### The calculated band gaps of a set of crystals of space group P6_3/mmc that contain oxygen

Using LDA in FLEUR, we calculated the band gaps of 10 crystals of space group P6_3/mmc that contain oxygen, and the results are collected in the table below. The structures used here come from an earlier relaxation with PBE, a different method from the one used for the values. Mean atomic masses come straight from the formulae rather than from the calculations. As a rule, LDA gives band gaps that are smaller than the measured ones.

| crystal | mean atomic mass (u) | band gap (eV) |
|---|---|---|
| In2Cd2O5 | 59.4 | 0.00 |
| GaInO2 | 54.1 | 0.00 |
| GaAgO2 | 52.4 | 0.52 |
| Zn2In2O5 | 48.9 | 0.64 |
| ScInO3 | 41.6 | 1.85 |
| GaCuO2 | 41.3 | 0.76 |
| Mg2In2O5 | 39.8 | 1.32 |
| YScO3 | 36.4 | 3.09 |
| LiGaO2 | 27.2 | 2.55 |
| MgO | 20.2 | 3.17 |

A larger band gap tends to go with a lower mean atomic mass in this table. The trend is not without exceptions. The band gap of ScInO3 is larger than that of GaCuO2, 1.85 eV compared with 0.76 eV, but the mean atomic mass of ScInO3 is higher: 41.6 u against 41.3 u.